# Screening of crystals that contain antimony by elastic constant C12, formation energy, shear modulus and elastic constant C13

This table brings together the elastic constant C12, formation energy, shear modulus and elastic constant C13 of 11 crystals that contain antimony. The numbers come from calculations with PET-OMat-S in UPET.

```
crystal,structure,C12 (GPa),formation energy (eV/atom),shear modulus (GPa),C13 (GPa)
Al5Sb3As2,R3m,33.6,-0.25,31.14,28.7
CdSnSb2,P3m1,37.1,0.01,12.41,18.0
TiAl2GaSb2As2,P-4m2,28.1,-0.20,18.88,44.5
InAlSb2,R3m,29.5,-0.11,21.58,24.0
LiLa2NiSb4,P-4m2,40.1,-0.83,29.15,47.5
AlGa2InSb4,P3m1,29.4,-0.12,23.38,20.4
Ca2Hg2SbAs,P4mm,9.9,-0.53,12.19,14.8
Y2AgAuSb4,P-4m2,56.0,-0.64,30.50,47.9
GaIn3SbAs3,R3m,30.7,-0.22,25.91,24.0
Al6InSb7,R3m,29.6,-0.13,25.60,24.1
Al3In2SbAs4,R3m,34.4,-0.30,29.60,29.3
```

Al5Sb3As2 stands out with the highest shear modulus in the table (31.14 GPa), and Ca2Hg2SbAs has the lowest shear modulus (12.19 GPa). Sorting the table by shear modulus shows that the elastic constant C13 mostly increases along with it, in the sense that a higher shear modulus tends to go with a higher elastic constant C13. An exception to this trend shows up with GaIn3SbAs3 and TiAl2GaSb2As2. Although GaIn3SbAs3 has the higher shear modulus of the two (25.91 GPa against 18.88 GPa), its elastic constant C13 is lower, at 24.0 GPa against 44.5 GPa. The shear modulus hardly separates LiLa2NiSb4 from Al3In2SbAs4 (29.15 GPa against 29.60 GPa), while the elastic constant C13 does, at 47.5 GPa and 29.3 GPa.